### Results for crystals of space group P4mm that contain oxygen: band gaps

Below are 15 crystals of space group P4mm that contain oxygen with their band gaps. The values come from calculations with r2SCAN+rVV10, run in VASP. The crystal structures used here were relaxed beforehand with rev-vdW-DF2. Unlike the other values, the mean atomic mass follows directly from the formula.

\begin{tabular}{lrr}
\hline
crystal & band gap (eV) & mean atomic mass (u) \\
\hline
MgSnO2 & 1.9 & 43.8 \\
ZnSn3O4 & 1.3 & 60.7 \\
ZnPbO2 & 1.8 & 76.1 \\
Zn2Ge3Sn3O8 & 1.0 & 52.0 \\
ScBiO3 & 1.6 & 60.4 \\
GePbO2 & 1.2 & 78.0 \\
SnPbO2 & 0.9 & 89.5 \\
CdSnO2 & 0.8 & 65.8 \\
ZnGeSn2O4 & 1.7 & 54.9 \\
MgPbO2 & 2.0 & 65.9 \\
RuBiO3 & 0.0 & 71.6 \\
CdCu2PbO4 & 0.0 & 63.8 \\
CoIrSb2O6 & 0.0 & 59.1 \\
MgGeO2 & 1.7 & 32.2 \\
CoRhSb2O6 & 0.0 & 50.1 \\
\hline
\end{tabular}

The series MgGeO2 1.7 eV, MgSnO2 1.9 eV, MgPbO2 2.0 eV changes one element down a group. The band gap increases with every step. Sorting these crystals by mean atomic mass gives no clear order in band gap. CdSnO2 and MgPbO2 have nearly the same mean atomic mass, 65.8 u and 65.9 u. Their band gap differs clearly, 0.8 eV against 2.0 eV. Of these crystals, 3 contain magnesium. Their mean band gap is 1.9 eV, against 0.9 eV for the others.